Change in volume per atom, distance to the site's neighbours and substitution energy of hafnium-doped crystals

Collected here are 18 hafnium-doped crystals together with their change in volume per atom, distance to the site's neighbours and substitution energy, as calculated in VASP with PBEsol.

```
crystal     crystal structure                                                               defect  change in volume (%)  mean distance to neighbours (Å)  substitution energy (eV)
GaIn2Sb3                 P3m1                                           Hf-doped, cell of 24 atoms                   0.1                             2.77                     1.188
ZrWN2                   P-6m2                                           Hf-doped, cell of 32 atoms                  −0.2                             2.11                    −0.121
TaNbSi4                    P2                                           Hf-doped, cell of 36 atoms                   0.7                             2.72                     0.166
LaAlO3                   R-3c                                           Hf-doped, cell of 40 atoms                  −0.7                             2.60                     4.013
ScAl                CsCl type                                           Hf-doped, cell of 32 atoms                  −0.3                             2.89                     0.524
NbW2              cubic Laves                                           Hf-doped, cell of 24 atoms                   0.5                             3.13                    −1.008
ZrTaN2                  P-6m2                                           Hf-doped, cell of 36 atoms                  −0.2                             2.25                     0.006
YSi2                   P6/mmm                                           Hf-doped, cell of 36 atoms                  −1.4                             2.98                     1.285
InCuSe2                 I-42d                                           Hf-doped, cell of 32 atoms                   0.3                             2.54                    −0.280
Ba2ZrO4                I4/mmm                                           Hf-doped, cell of 35 atoms                  −0.3                             2.08                    −0.473
TaNbP2                     C2                                           Hf-doped, cell of 36 atoms                   0.7                             2.56                    −0.332
NbP                    I4_1md                                           Hf-doped, cell of 36 atoms                   0.7                             2.56                    −0.153
SrAg2                    Imma                                           Hf-doped, cell of 24 atoms                  −3.4                             3.40                     2.295
BaSrTi2O6                Pmm2                                           Hf-doped, cell of 40 atoms                   2.0                             2.05                    −1.020
TaNb3P4                  Pmm2  Hf-doped, −1.2% biaxial strain in the (010) plane, cell of 32 atoms                   0.5                             2.55                    −0.037
ScAl2             cubic Laves                                           Hf-doped, cell of 24 atoms                  −0.7                             3.13                     0.145
Al3In2AsP4               Imm2                                           Hf-doped, cell of 30 atoms                  −0.1                             2.52                     0.468
TiPd3              Cu3Au type                                           Hf-doped, cell of 32 atoms                   0.9                             2.77                    −0.867
```

The substitution energy and the change in volume per atom largely run against each other: a higher substitution energy usually comes with a smaller change in volume per atom. One exception is Hf-doped TaNbSi4, which has a higher substitution energy than Hf-doped Ba2ZrO4 (0.166 eV against −0.473 eV) but a larger change in volume per atom (0.7 % against −0.3 %). At 4.013 eV, the substitution energy of Hf-doped LaAlO3 is the highest in the table. At the other end stands Hf-doped BaSrTi2O6, whose substitution energy of −1.020 eV is the lowest. We treat the defects as neutral, and their energies are taken relative to the pure elements with which atoms are exchanged.